The table lists the effective electron mass and effective hole mass of 9 single layers. All values were calculated with WC in FLEUR MaX-R8.1. Before these calculations, the structures had been relaxed with r2SCAN.

| crystal | electron mass (mₑ) | hole mass (mₑ) |
|---|---|---|
| ZrHfS4 | 0.53 | 0.25 |
| MgI2 | 0.39 | 0.61 |
| Hf2SeS3 | 0.39 | 0.21 |
| ZnI2 | 0.38 | 0.45 |
| AlSe | 0.33 | 0.74 |
| WSe2 | 0.32 | 0.42 |
| PbS | 0.16 | 0.18 |
| Pb2SeS | 0.14 | 0.16 |
| Sb2Te2Se | 0.10 | 0.50 |

For these crystals, the effective electron mass cannot be told from the effective hole mass. No clear relation is found. Of all entries, the effective hole mass of AlSe is largest (0.74 mₑ). That of Pb2SeS is smallest (0.16 mₑ).